## Calculated Young's modulus, maximum zone-centre phonon frequency without LO shift and density of crystals of space group Pmm2

This table holds the Young's modulus, maximum zone-centre phonon frequency without LO shift and density for 11 crystals of space group Pmm2. None of it is measured: the numbers were computed with PBEsol, using VASP 6.6.1.

```json
[
  {"crystal": "Ta2WMoN4", "Young's modulus (GPa)": 486.3, "max. phonon at Γ, no LO shift (cm⁻¹)": 604, "density (g/cm³)": 14.021},
  {"crystal": "BAsC2", "Young's modulus (GPa)": 474.8, "max. phonon at Γ, no LO shift (cm⁻¹)": 966, "density (g/cm³)": 4.967},
  {"crystal": "CuPtMo2", "Young's modulus (GPa)": 220.5, "max. phonon at Γ, no LO shift (cm⁻¹)": 238, "density (g/cm³)": 13.153},
  {"crystal": "TiVGe2", "Young's modulus (GPa)": 170.0, "max. phonon at Γ, no LO shift (cm⁻¹)": 347, "density (g/cm³)": 6.835},
  {"crystal": "Si7C", "Young's modulus (GPa)": 167.1, "max. phonon at Γ, no LO shift (cm⁻¹)": 698, "density (g/cm³)": 2.524},
  {"crystal": "Al8BiAs7", "Young's modulus (GPa)": 93.2, "max. phonon at Γ, no LO shift (cm⁻¹)": 375, "density (g/cm³)": 4.122},
  {"crystal": "YAgTeS", "Young's modulus (GPa)": 74.4, "max. phonon at Γ, no LO shift (cm⁻¹)": 325, "density (g/cm³)": 6.033},
  {"crystal": "GaAuAsP", "Young's modulus (GPa)": 60.4, "max. phonon at Γ, no LO shift (cm⁻¹)": 357, "density (g/cm³)": 7.183},
  {"crystal": "MgPbTeSe", "Young's modulus (GPa)": 54.4, "max. phonon at Γ, no LO shift (cm⁻¹)": 223, "density (g/cm³)": 6.235},
  {"crystal": "In3Au", "Young's modulus (GPa)": 17.1, "max. phonon at Γ, no LO shift (cm⁻¹)": 131, "density (g/cm³)": 10.002},
  {"crystal": "CaHgAsI", "Young's modulus (GPa)": 12.1, "max. phonon at Γ, no LO shift (cm⁻¹)": 235, "density (g/cm³)": 4.768}
]
```

Where the maximum zone-centre phonon frequency without LO shift is higher, the Young's modulus is usually higher too. For Al8BiAs7 and CuPtMo2 the rule breaks down. The maximum zone-centre phonon frequency without LO shift is 375 cm⁻¹ for Al8BiAs7 and 238 cm⁻¹ for CuPtMo2, while the Young's modulus is 93.2 GPa for Al8BiAs7 and 220.5 GPa for CuPtMo2, so the Young's modulus of Al8BiAs7 is lower.